Below, 14 crystals that contain barium are listed together with their minimum direct gap and density, which were obtained from PBEsol calculations in VASP.

| crystal | minimum direct gap (eV) | density (g/cm³) |
|---|---|---|
| BaMgC4 (Cmmm) | 2.17 | 3.043 |
| BaCa2S3 (P-3m1) | 2.39 | 3.411 |
| Ba2Na2H3F3 (P-4m2) | 3.43 | 4.269 |
| Ba3P4 (Fdd2) | 0.40 | 4.404 |
| Ba2SrP2O8 (R-3m) | 5.53 | 5.073 |
| Ba3P2O8 (R-3m) | 5.24 | 5.263 |
| Ba5As3H (P6_3/mcm) | 0.42 | 5.310 |
| Ba3Sc2O6 (I4/mmm) | 1.98 | 5.436 |
| Ba4BiPO (I4mm) | 0.47 | 5.662 |
| Ba3SrTi2O8 (Amm2) | 1.93 | 5.880 |
| BaSrSnO4 (Cmc2_1) | 2.88 | 6.217 |
| Ba3SrTaNbO9 (P3m1) | 3.19 | 6.560 |
| BaCaHfSnO6 (F-43m) | 3.82 | 6.904 |
| Ba3HfPb2O9 (Amm2) | 0.37 | 8.345 |

The lowest density was calculated for BaMgC4 and the highest for Ba3HfPb2O9, with values of 3.043 g/cm³ and 8.345 g/cm³ respectively. The minimum direct gap does not follow the density in any clear way here. A mean density of 6.149 g/cm³ is found for the 9 crystals that contain oxygen, compared with 4.087 g/cm³ for the rest. The density of Ba3P2O8, 5.263 g/cm³, is close to that of Ba5As3H, 5.310 g/cm³. The minimum direct gap, however, is 5.24 eV for Ba3P2O8 and 0.42 eV for Ba5As3H.